Calculated Poisson's ratio, longitudinal speed of sound, elastic constant C12 and transverse speed of sound of crystals that contain antimony

This table gives calculated Poisson's ratio, longitudinal speed of sound, elastic constant C12 and transverse speed of sound for 6 crystals that contain antimony. The method is r2SCAN+rVV10, and the calculations were done in the unnamed plane-wave code.

| crystal | Poisson's ratio | longitudinal speed of sound (km/s) | C12 (GPa) | transverse speed of sound (km/s) |
|---|---|---|---|---|
| Ca4Sb2O (I4/mmm) | 0.221 | 5.2 | 26.27 | 3.1 |
| AlGaSbAs (R3m) | 0.251 | 5.0 | 39.28 | 2.9 |
| ScPb2SbO6 (P4/mmm) | 0.266 | 5.8 | 113.50 | 3.3 |
| Bi5Sb3 (R3m) | 0.272 | 2.7 | 28.72 | 1.5 |
| YPtSb (half-Heusler) | 0.290 | 4.4 | 75.45 | 2.4 |
| In2SbP (P3m1) | 0.302 | 4.1 | 40.94 | 2.2 |

Among these crystals, In2SbP has the highest Poisson's ratio (0.302) and Ca4Sb2O the lowest Poisson's ratio (0.221). As a rule here, the Poisson's ratio is lower in crystals whose longitudinal speed of sound is higher. Not every crystal fits. ScPb2SbO6 has the higher longitudinal speed of sound (5.8 km/s, against 5.2 km/s for Ca4Sb2O) but the higher Poisson's ratio (0.266, against 0.221).